# A table of calculated distance to the site's neighbours and change in volume per atom for point defects in crystals that contain phosphorus

Using UPET and PET-OMat-S+D3(BJ), we determined the distance to the site's neighbours and change in volume per atom of 10 point defects in crystals that contain phosphorus. The table summarizes these results.

| crystal | crystal structure | defect | mean distance to neighbours (Å) | change in volume (%) |
|---|---|---|---|---|
| Al5As2P3 | R3m | Sn-doped, cell of 40 atoms | 2.601 | 1.24 |
| GaInP2 | P3m1 | 16.7% Cd | 2.549 | 1.69 |
| Al3Ga4As6P | R3m | 25% Ge | 2.412 | 0.80 |
| Ga7As2P5 | R3m | Si-doped, cell of 42 atoms | 2.367 | 0.54 |
| GaAlP2 | R3m | C-doped, +4.5% biaxial strain in the (0001) plane, cell of 28 atoms | 2.078 | -1.53 |
| Ga2AsP | P-4m2 | 12.5% Si, +1% biaxial strain in the (001) plane | 2.390 | 0.31 |
| Al4Ga2As3P3 | P3m1 | Hg-doped, cell of 48 atoms | 2.513 | 0.88 |
| Al2AsP | R3m | Ge-doped, +0.5% biaxial strain in the (0001) plane, cell of 28 atoms | 2.427 | -0.01 |
| Na3AlP2 | Ibam | 6.25% Te | 2.811 | 2.69 |
| MgSiP2 | I-42d | 25% In | 2.516 | 5.92 |

Across the table, the distance to the site's neighbours and the change in volume per atom mostly increased together. One deviation concerned Sn-doped Al5As2P3 and MgSiP2 with 25% In. Although Sn-doped Al5As2P3 had the larger distance to the site's neighbours, with 2.601 Å against 2.516 Å, its change in volume per atom (1.24 %) was smaller than that of MgSiP2 with 25% In (5.92 %).